Calculations with PBE in VASP supplied the ionisation energy, minimum direct gap and electron affinity of the 7 films with (101) faces shown in the table. A relaxation with PBEsol preceded these calculations and supplied the crystal structures.

```
crystal        crystal structure                     film  ionisation energy (eV)  minimum direct gap (eV)  electron affinity (eV)
GeO2(101)                 rutile                    4.8 Å                    8.94                     3.49                   5.450
BaSrCl4(101)              P4/mmm                   12.3 Å                    7.10                     5.24                   1.871
ZrO2(101)               P4_2/nmc                   11.8 Å                    6.76                     3.80                   3.093
HfO2(101)               P4_2/nmc                    8.8 Å                    6.75                     4.42                   2.511
Bi2TeO2(101)              I4/mmm                    3.8 Å                    4.57                     1.44                   3.579
Si2Sn(101)              I4_1/amd          8.0 Å, H-capped                    4.46                     0.84                   3.709
BaZn2As2(101)                  –  12 Å, As at the surface                    4.39                     0.49                   3.993
```

The minimum direct gap is largest for BaSrCl4(101), with 5.24 eV, and smallest for BaZn2As2(101), with 0.49 eV. On the whole, the electron affinity falls as the minimum direct gap rises, though the trend admits exceptions. GeO2(101) has a larger minimum direct gap than Si2Sn(101) (3.49 eV against 0.84 eV), yet its electron affinity is larger, at 5.450 eV against 3.709 eV.